We begin with a table of 7 crystals of space group P2_1 that contain germanium and their lattice parameter b, longitudinal speed of sound and bulk modulus. The values come from calculations with PET-MAD-S 1.6, carried out in UPET.

```
crystal    b (Å)  longitudinal speed of sound (km/s)  bulk modulus (GPa)
PdRuSiGe  4.7472                                 5.5                 181
Ru2SiGe   4.7897                                 5.2                 156
GePb3C2   6.6604                                 3.5                  64
SiGe5     5.9175                                 4.8                  60
Ge5Pb     6.1878                                 3.6                  48
LiAgGeS3  6.3061                                 4.1                  42
KAgGeS3   6.0509                                 3.1                  23
```

There is a tendency in the table for the longitudinal speed of sound to be lower where the lattice parameter b is larger. We should not read too much into this tendency. For LiAgGeS3 the lattice parameter b is 6.3061 Å and for KAgGeS3 it is 6.0509 Å, so LiAgGeS3 has the larger lattice parameter b. Its longitudinal speed of sound, however, is higher, at 4.1 km/s against 3.1 km/s. If we take the 3 crystals that contain silicon, their mean lattice parameter b is 5.1515 Å. For the remaining crystals it is 6.3013 Å.